Point defects in crystals that contain gallium: maximum atomic spin moment and maximum gap near the Fermi level

Below are 11 point defects in crystals that contain gallium with their maximum atomic spin moment and maximum gap near the Fermi level, calculated with revTPSS using VASP 6.6.1. Relaxation of the structures was done separately, with PBEsol.

<table>
<tr><th>crystal</th><th>crystal structure</th><th>defect</th><th>max. spin moment of an atom (μB)</th><th>max. gap near the Fermi level (eV)</th></tr>
<tr><td>Al3GaO6</td><td>R3</td><td>Al vacancy (site 3 of 3), cell of 39 atoms</td><td>0.36</td><td>4.5</td></tr>
<tr><td>Sc2AlGaO6</td><td>R3</td><td>Sc vacancy (site 2 of 2), cell of 39 atoms</td><td>0.37</td><td>4.4</td></tr>
<tr><td>SrLaGaO4</td><td>I4mm</td><td>Zn-doped, cell of 35 atoms</td><td>0.14</td><td>2.7</td></tr>
<tr><td>GaAl3N4</td><td>P-43m</td><td>C-doped, cell of 32 atoms</td><td>0.26</td><td>2.5</td></tr>
<tr><td>AlGa3O6</td><td>Cm</td><td>Ga vacancy (site 3 of 3), cell of 29 atoms</td><td>0.64</td><td>2.4</td></tr>
<tr><td>GaAlN2</td><td>Pmc2_1</td><td>Hg-doped, cell of 32 atoms</td><td>0.19</td><td>2.1</td></tr>
<tr><td>Al3GaB2N6</td><td>P31m</td><td>25% Hg</td><td>0.17</td><td>2.0</td></tr>
<tr><td>ScAl6GaN8</td><td>C2/m</td><td>N vacancy (next to 4 Al, 1 Ga and 1 Sc), cell of 47 atoms</td><td>0.32</td><td>1.9</td></tr>
<tr><td>Al4GaInN6</td><td>Cm</td><td>Al vacancy (site 4 of 4), cell of 35 atoms</td><td>0.44</td><td>1.3</td></tr>
<tr><td>LiGaSe2</td><td>Pna2_1</td><td>Sb-doped, cell of 32 atoms</td><td>0.31</td><td>1.2</td></tr>
<tr><td>V3Ga3N8</td><td>Pm</td><td>H interstitial, cell of 29 atoms</td><td>0.51</td><td>0.7</td></tr>
</table>

The maximum atomic spin moment is largest for the Ga vacancy in AlGa3O6 (0.64 μB) and smallest for Zn-doped SrLaGaO4 (0.14 μB). Knowing the maximum gap near the Fermi level of a crystal in this table says little about its maximum atomic spin moment.